Below, 15 films that contain selenium are listed together with their electron affinity and minimum direct gap, which were obtained from PBE calculations in CP2K 2026.2. Relaxation of the crystal structures was carried out earlier with LDA.

| crystal | crystal structure | film | electron affinity (eV) | minimum direct gap (eV) |
|---|---|---|---|---|
| Mg2SeS(11-20) | R3m | 6.1 Å | 3.317 | 2.84 |
| Zn5Se2S3(11-20) | R3m | 5.7 Å | 3.406 | 2.52 |
| Zn3Cd2Se2S3(11-20) | R3m | 3.9 Å | 3.432 | 2.50 |
| K2Se(111) | antifluorite | 8.6 Å | 1.249 | 2.22 |
| ZnSe(110) | zinc blende | 7.9 Å | 3.534 | 2.05 |
| ZnCdTeSe(11-20) | R3m | 8.4 Å | 3.736 | 1.61 |
| Cd3Te2Se(11-20) | P3m1 | 8.9 Å | 3.697 | 1.58 |
| Bi2SeO2(101) | I4/mmm | 11.0 Å | 3.081 | 1.44 |
| MgSnSeS(11-20) | R3m | 7.8 Å | 3.476 | 1.44 |
| Sb4Te3Se3(010) | Cm | 4.1 Å | 3.282 | 1.23 |
| Pb2TeSe(11-20) | R-3m | 8.8 Å | 3.724 | 0.87 |
| TlSe(101) | I4/mcm | 7.8 Å | 4.239 | 0.74 |
| PdPtSe2S2(010) | P2_1/c | 5.6 Å | 4.862 | 0.41 |
| Pt3Se4S2(010) | Cm | 3.7 Å | 4.415 | 0.40 |
| LiSbSe2(010) | Cm | 8.4 Å | 4.761 | 0.21 |

Where the electron affinity is larger, the minimum direct gap is mostly smaller. One exception is given by ZnSe(110), whose electron affinity (3.534 eV) is larger than that of Sb4Te3Se3(010) (3.282 eV) while its minimum direct gap (2.05 eV) is larger than that of Sb4Te3Se3(010) (1.23 eV).

The electron affinity is nearly the same for Mg2SeS(11-20) (3.317 eV) and Sb4Te3Se3(010) (3.282 eV), but the minimum direct gap differs clearly: 2.84 eV against 1.23 eV. For Mg2SeS(11-20) a minimum direct gap of 2.84 eV was obtained, the largest in the set, and for LiSbSe2(010) one of 0.21 eV, the smallest. The mean minimum direct gap is 2.17 eV for the 4 crystals that contain zinc and 1.22 eV for all others.